Computed mean nearest-neighbour distance and density of crystals that contain tin

For 16 crystals that contain tin, mean nearest-neighbour distance and density were computed with r2SCAN+SOC, using the unnamed code, and are collected below. Unlike the other columns, the mean atomic mass was not obtained from the calculations. It follows from the formula.

| crystal | mean nearest-neighbour distance (Å) | density (g/cm³) | mean atomic mass (u) |
|---|---|---|---|
| MgSiSnO5 (Amm2) | 1.86 | 4.7 | 31.4 |
| Sr2TiSnO6 (Fm-3m) | 2.13 | 5.7 | 43.8 |
| Si2Ge2SnC (P3m1) | 2.19 | 4.7 | 55.4 |
| BaSrHfSnO6 (Pmmm) | 2.22 | 7.3 | 61.8 |
| Cu2ZnSnS4 (I-4) | 2.32 | 4.6 | 54.9 |
| Si11Sn (P3m1) | 2.37 | 2.8 | 35.6 |
| ZnSnP2 (P-4m2) | 2.41 | 4.5 | 61.5 |
| Ni3Sn (P6_3/mmc) | 2.54 | 9.8 | 73.7 |
| SiGe5Sn6 (Cm) | 2.56 | 5.4 | 92.0 |
| Cu5Sn (R32) | 2.60 | 9.2 | 72.7 |
| Cu2AgSn3 (R-3c) | 2.62 | 8.1 | 98.5 |
| Nb3Sn (Pm-3n) | 2.73 | 8.8 | 99.4 |
| In7Au4Sn (P-43m) | 2.84 | 10.1 | 142.5 |
| CuSn2 (I4/mcm) | 2.84 | 8.0 | 100.3 |
| Ti3Sn (Cu3Au type) | 2.94 | 6.1 | 65.6 |
| LiInAuSn (F-43m) | 2.98 | 8.9 | 109.4 |

At the top of the range sits LiInAuSn, with a mean nearest-neighbour distance of 2.98 Å. MgSiSnO5 is at the bottom with 1.86 Å. Set side by side, mean atomic mass and mean nearest-neighbour distance mostly move in the same direction, a higher mean atomic mass going with a larger mean nearest-neighbour distance. An exception is Cu2AgSn3 against Ti3Sn. Its mean atomic mass is higher (98.5 u against 65.6 u), yet its mean nearest-neighbour distance is smaller (2.62 Å against 2.94 Å).